This entry collects the maximum gap near the Fermi level and defect formation energy of 10 point defects in crystals that contain selenium. All values come from PBE+D3(BJ) calculations run in VASP.

```
crystal    crystal structure                                                                                defect  max. gap near the Fermi level (eV)  defect formation energy (eV)
Sb2TeSe2                 R3m             Sb interstitial, +2% biaxial strain in the (0001) plane, cell of 36 atoms                                0.22                          1.96
SnSeS                   P3m1                                                      O interstitial, cell of 25 atoms                                0.40                         -0.72
Zr2SeS3                 P3m1                                      Se-on-S antisite (site 1 of 3), cell of 24 atoms                                0.35                          0.53
Sb2Se3                  Pnma                                     Se-on-Sb antisite (5-fold site), cell of 40 atoms                                0.27                          0.99
WMo3Se8                 Pmm2                                      W-on-Mo antisite (site 1 of 3), cell of 24 atoms                                0.76                          0.36
WMoSe4                 P-6m2             Cu interstitial, +3% biaxial strain in the (0001) plane, cell of 25 atoms                                0.33                          1.65
ZrHf2SeS5               P3m1                                     Zr-on-Hf antisite (next to 6 S), cell of 36 atoms                                0.36                          0.10
Bi2Te2Se                R-3m                                                          Te vacancy, cell of 34 atoms                                0.39                          1.60
In2SeS                    Cm                                            Se vacancy (site 2 of 4), cell of 31 atoms                                0.50                          2.15
Ga4Se3S                 P3m1  Se vacancy (site 3 of 3), −2.4% biaxial strain in the (0001) plane, cell of 31 atoms                                0.43                          2.47
```

The maximum gap near the Fermi level ranges from 0.22 eV for the Sb interstitial in Sb2TeSe2 to 0.76 eV for the W-on-Mo antisite in WMo3Se8. No consistent pattern links the defect formation energy to the maximum gap near the Fermi level among these crystals.

The defects are neutral, and their energies refer to atoms exchanged with the pure elements.